Results for point defects in crystals that contain oxygen (distance to the site's neighbours, gap between filled and empty levels, change in volume per atom and maximum atomic spin moment)

Here are 7 point defects in crystals that contain oxygen. For each I give the distance to the site's neighbours, gap between filled and empty levels, change in volume per atom and maximum atomic spin moment as I calculated them at the PBEsol level with VASP 6.6.1.

```
crystal,crystal structure,defect,mean distance to neighbours (Å),gap between filled and empty levels (eV),change in volume (%),max. spin moment of an atom (μB)
Al2O3,R-3c,"Ge-doped, cell of 40 atoms",2.0592,0.15,2.05,0.345
Y2Ge2O7,C2/m,"Ti-doped, cell of 33 atoms",2.0642,0.04,-3.48,0.834
GdGa3O6,Cm,8.33% N,1.9273,0.45,1.06,6.799
MgCrO4,Cmcm,16.7% Nb,1.8406,0.00,1.84,0.202
GaInO3,R3c,"Cd-doped, cell of 40 atoms",2.2588,0.00,0.25,0.097
CaCO3,R-3c,25% Al,1.6997,0.00,3.83,0.266
Li2Ti6O13,C2/m,7.69% N,2.0632,0.02,0.83,0.467
```

There is a loose tendency for crystals with a larger gap between filled and empty levels to have a larger maximum atomic spin moment too. Ge-doped Al2O3 and Ti-doped Y2Ge2O7 don't fit the trend. Although Ge-doped Al2O3 has the larger gap between filled and empty levels (0.15 eV versus 0.04 eV), its maximum atomic spin moment is smaller: 0.345 μB against 0.834 μB.